The table lists 9 crystals of two elements together with their bulk modulus and Fermi velocity. All values were calculated with BLYP in SIESTA.

```
crystal  structure  bulk modulus (GPa)  mean Fermi velocity (×10⁵ m/s)
LiMg     CsCl type                  26                            8.98
YAu      CsCl type                  84                            6.23
AlNi     CsCl type                 142                            7.06
NiSi     NiAs type                 146                            6.79
NiSi     CsCl type                 158                            6.54
ZrN      rock salt                 232                            9.72
VIr         P4/mmm                 244                            4.13
TiN      rock salt                 261                            6.57
TaC      rock salt                 300                            9.03
```

Of all the crystals, ZrN has the highest Fermi velocity, with 9.72 ×10⁵ m/s. At the other end stands VIr, with 4.13 ×10⁵ m/s. Sorting by the Fermi velocity does not put the bulk modulus in any clear order. The two quantities appear unrelated here. The Fermi velocity hardly separates LiMg from TaC: 8.98 ×10⁵ m/s against 9.03 ×10⁵ m/s. The bulk modulus separates them clearly: 26 GPa against 300 GPa.